## Calculated band gap, electron affinity and ionisation energy for films that contain tin

For 6 films that contain tin, the table gives band gap, electron affinity and ionisation energy. Everything in it was computed with HSE06@PBE in GPAW 26.7.0. Structural relaxation was done separately, with r2SCAN, before any of these values were calculated.

| crystal | crystal structure | film | band gap (eV) | electron affinity (eV) | ionisation energy (eV) |
|---|---|---|---|---|---|
| Ge2SnO6(001) | C2/c | 5.3 Å | 2.8 | 5.42 | 8.2 |
| SnS2(110) | I-42d | 7.8 Å | 2.7 | 4.54 | 7.3 |
| SnSeS(110) | Imma | 5.3 Å | 1.9 | 4.49 | 6.3 |
| Si3Sn(100) | P2/m | 22.8 Å, H-capped | 0.9 | 3.70 | 4.6 |
| GeSnSeS(11-20) | R3m | 4.0 Å | 1.7 | 3.54 | 5.2 |
| Si4GeSn(010) | Imm2 | 12.0 Å, H-capped | 1.0 | 3.36 | 4.4 |

There is a general tendency for the ionisation energy to be higher where the electron affinity is larger, with some exceptions. It doesn't hold for Si3Sn(100) and GeSnSeS(11-20). With 3.70 eV against 3.54 eV, Si3Sn(100) has the larger electron affinity of the two, yet its ionisation energy (4.6 eV) is lower than that of GeSnSeS(11-20) (5.2 eV). Of all the crystals listed, Ge2SnO6(001) has the largest electron affinity and Si4GeSn(010) the smallest electron affinity: 5.42 eV and 3.36 eV, respectively.